# Crystals that contain rhenium: band gaps

Using CP2K 2026.2 with PBEsol, we computed the band gaps of 6 crystals that contain rhenium. The table summarizes the results. The structures had been relaxed beforehand with r2SCAN+rVV10. Mean atomic masses come from the chemical formulas, not from the calculations.

| crystal | structure | mean atomic mass (u) | band gap (eV) |
|---|---|---|---|
| ReCl6 | R-3 | 57 | 0.000 |
| ReTeS | P-6m2 | 115 | 0.000 |
| Cu2ReCl6 | R-3 | 58 | 0.297 |
| Ag2ReCl6 | R-3 | 68 | 0.530 |
| Re2Cl5O4 | P1 | 56 | 0.585 |
| Li2ReCl6 | R-3 | 46 | 0.844 |

For ReCl6 and Re2Cl5O4, the mean atomic mass barely differs (57 u, 56 u), while the band gap does (0.000 eV, 0.585 eV). As the mean atomic mass rises, the band gap mostly drops, though not in every case. Despite a mean atomic mass of 68 u, higher than the 57 u of ReCl6, Ag2ReCl6 has a band gap of 0.530 eV, which is larger than the 0.000 eV of ReCl6.